The table below lists the outward shift of the neighbours and maximum shift of a host atom of 9 nitrogen vacancies, calculated at the SevenNet-l3i5+D3(BJ) level with SevenNet 0.13.0.

| crystal | crystal structure | defect | mean outward shift of neighbours (Å) | max. shift of a host atom (Å) |
|---|---|---|---|---|
| YN | rock salt | N vacancy, cell of 31 atoms | 0.090 | 0.09 |
| AlGaInN3 | P3m1 | N vacancy (next to 3 Al and 1 Ga), cell of 35 atoms | 0.013 | 0.38 |
| ScInN2 | P4/mmm | N vacancy (next to 4 In and 2 Sc), cell of 31 atoms | −0.020 | 0.14 |
| Sc2Al3InN6 | Cm | N vacancy (next to 2 Al, 2 In and 2 Sc), cell of 35 atoms | −0.053 | 0.35 |
| ScAl2N3 | Cm | N vacancy (site 1 of 6), cell of 35 atoms | −0.078 | 0.09 |
| Al2Ga3InN6 | P3m1 | N vacancy (site 4 of 6), cell of 35 atoms | −0.080 | 0.46 |
| Si3N4 | P6_3/m | N vacancy (site 2 of 2), cell of 41 atoms | −0.100 | 0.10 |
| GaN | wurtzite | N vacancy, cell of 35 atoms | −0.150 | 0.23 |
| Ge3N4 | P31c | N vacancy (site 2 of 4), cell of 27 atoms | −0.177 | 0.18 |

Averaged over the 3 crystals that contain gallium, the maximum shift of a host atom is 0.36 Å, compared with 0.16 Å for the others. In this set of crystals, knowing the outward shift of the neighbours gives little indication of the maximum shift of a host atom.